## Table: maximum atomic spin moment and density of states near the Fermi level for films with (001) faces

All values below come from LDA (VWN) calculations in FLEUR and give the maximum atomic spin moment and density of states near the Fermi level of 9 films with (001) faces. All structures were relaxed with PBE before these calculations.

| crystal | crystal structure | film | max. spin moment of an atom (μB) | DOS within 0.2 eV of the Fermi level (states/eV per atom) |
|---|---|---|---|---|
| GdScSb2(001) | – | 12 Å, Gd at the surface | 6.940 | 0.21 |
| MnFeO2(001) | I4_1/amd | 8.9 Å | 4.116 | 0.68 |
| MnCu5(001) | P2/m | 19.0 Å | 3.288 | 0.47 |
| MnFe2CoNi2(001) | P2/m | 6.1 Å | 3.029 | 0.90 |
| Fe2CoRh(001) | Cmcm | 8.3 Å | 2.998 | 0.84 |
| Fe(001) | bcc | 18.4 Å | 2.872 | 1.17 |
| Fe4Co(001) | I4/mmm | 21.4 Å | 2.872 | 0.95 |
| Fe3Co2(001) | – | 9 Å, Co at the surface | 2.447 | 1.54 |
| Fe3Cu2(001) | – | 9 Å, Cu at the surface | 2.437 | 0.96 |

Sorting by maximum atomic spin moment roughly reverses the order by density of states near the Fermi level: the larger the maximum atomic spin moment, the lower the density of states near the Fermi level, on the whole. Not every pair follows the rule. The maximum atomic spin moment of MnFeO2(001) is larger than that of MnCu5(001), 4.116 μB against 3.288 μB, yet its density of states near the Fermi level, 0.68 states/eV per atom, is higher than that of MnCu5(001), 0.47 states/eV per atom.